# Crystals that contain manganese compared by maximum atomic spin moments

For 16 crystals that contain manganese, the maximum atomic spin moments below were calculated with r2SCAN in the unnamed plane-wave code. Unlike the other columns, the mean atomic mass follows directly from the formula.

| crystal | structure | max. spin moment of an atom (μB) | mean atomic mass (u) |
|---|---|---|---|
| MnFePt6 | Fm-3m | 4.082 | 160 |
| Ta2MnCrW2 | C2/m | 2.547 | 139 |
| MnAg4Sn | R3m | 4.691 | 101 |
| MnSn2 | Fddd | 3.674 | 97 |
| Zr6MnTe2 | P-62m | 2.787 | 95 |
| Mn3Pt | Cu3Au type | 4.038 | 90 |
| MnCuSb | half-Heusler | 4.245 | 80 |
| Ba2Mn2As2O | P6_3/mmc | 3.876 | 79 |
| MnPbO2 | Cmcm | 2.989 | 74 |
| Mn2CdHgS4 | P3m1 | 4.309 | 69 |
| Mn4Co3Ni | P4/mmm | 3.471 | 57 |
| La2TiMnO6 | Fm-3m | 3.926 | 48 |
| MnNi6S8 | Fm-3m | 2.969 | 44 |
| MnSi | P2_13 | 2.253 | 42 |
| CaMnF6 | Fm-3m | 2.554 | 26 |
| NaMnPO4 | Pnma | 4.185 | 25 |

- Maximum atomic spin moment and mean atomic mass show no clear relation in this table.
- The maximum atomic spin moment ranges from 2.253 μB for MnSi to 4.691 μB for MnAg4Sn.
- MnCuSb and NaMnPO4 have nearly the same maximum atomic spin moment (4.245 μB and 4.185 μB) but clearly different mean atomic mass: 80 u against 25 u.